## Transverse speed of sound, band gap, longitudinal speed of sound and effective electron mass of crystals of four elements

Each row gives one of 14 crystals of four elements, with the transverse speed of sound, band gap, longitudinal speed of sound and effective electron mass calculated with r2SCAN in VASP.

| crystal | transverse speed of sound (km/s) | band gap (eV) | longitudinal speed of sound (km/s) | electron mass (mₑ) |
|---|---|---|---|---|
| BaCaSn2O6 (Fm-3m) | 4.010 | 2.04 | 6.92 | 0.219 |
| BiCN2F (Cmcm) | 2.443 | 1.79 | 4.32 | 0.531 |
| Ga4SbAs2P (P-42m) | 2.982 | 0.51 | 5.06 | 0.055 |
| LuBi2ClO4 (P4/mmm) | 2.253 | 1.77 | 4.02 | 0.277 |
| Th2SiGeO8 (I-4m2) | 2.920 | 5.07 | 6.05 | 0.729 |
| CdSiSbAs (I2_12_12_1) | 2.368 | 0.49 | 4.33 | 0.056 |
| Cs8TeSeS2 (C2/m) | 1.142 | 2.18 | 2.32 | 0.347 |
| Sr2LuFeO6 (Fm-3m) | 3.581 | 0.72 | 6.45 | 0.873 |
| SrCaTi2O6 (Fm-3m) | 5.138 | 2.30 | 8.81 | 0.593 |
| GaInHgTe4 (I-4) | 1.585 | 0.84 | 2.84 | 0.104 |
| MgCdHgSe3 (P3m1) | 1.655 | 0.65 | 3.55 | 0.077 |
| LaYSi2O7 (C2) | 3.309 | 5.33 | 6.69 | 0.601 |
| AlGaCu2O4 (P-3m1) | 3.613 | 1.70 | 7.01 | 0.562 |
| NaLaAsI (P4/mmm) | 2.315 | 0.51 | 4.02 | 0.203 |

In most cases, a crystal with a higher transverse speed of sound also has a higher longitudinal speed of sound. One exception is BaCaSn2O6. It has a higher transverse speed of sound than AlGaCu2O4, 4.010 km/s against 3.613 km/s, but a lower longitudinal speed of sound, 6.92 km/s against 7.01 km/s. The calculations do not establish that each of these crystals can be made, and some exist only on paper.